The table lists the mean nearest-neighbour distance and Fermi velocity of 10 crystals of the Cu3Au type, calculated with MS-B86bl in VASP 6.6.1. The column of mean atomic masses follows from the formulas and requires no calculation of the crystals.

```
crystal,mean nearest-neighbour distance (Å),mean atomic mass (u),mean Fermi velocity (×10⁵ m/s)
VCo3,2.46,56.94,3.201
VMn3,2.51,53.94,3.586
TaFe3,2.58,87.12,3.704
NbFe3,2.58,65.11,3.842
Fe3Mo,2.54,65.87,4.061
Co3Pt,2.58,92.97,4.230
VRu3,2.67,88.54,4.496
TiIr3,2.71,156.13,4.836
PtRu3,2.69,124.57,6.282
Al3Pt,2.77,69.01,6.802
```

Al3Pt has the highest Fermi velocity of all entries, 6.802 ×10⁵ m/s, while VCo3 has the lowest Fermi velocity, 3.201 ×10⁵ m/s. In general, the mean nearest-neighbour distance is larger where the Fermi velocity is higher. Compared with TaFe3, Fe3Mo has a higher Fermi velocity (4.061 ×10⁵ m/s against 3.704 ×10⁵ m/s) and nevertheless a smaller mean nearest-neighbour distance (2.54 Å against 2.58 Å). Grouping the table by whether the crystals contain platinum gives a mean Fermi velocity of 5.771 ×10⁵ m/s for those 3 crystals and 3.961 ×10⁵ m/s for the others.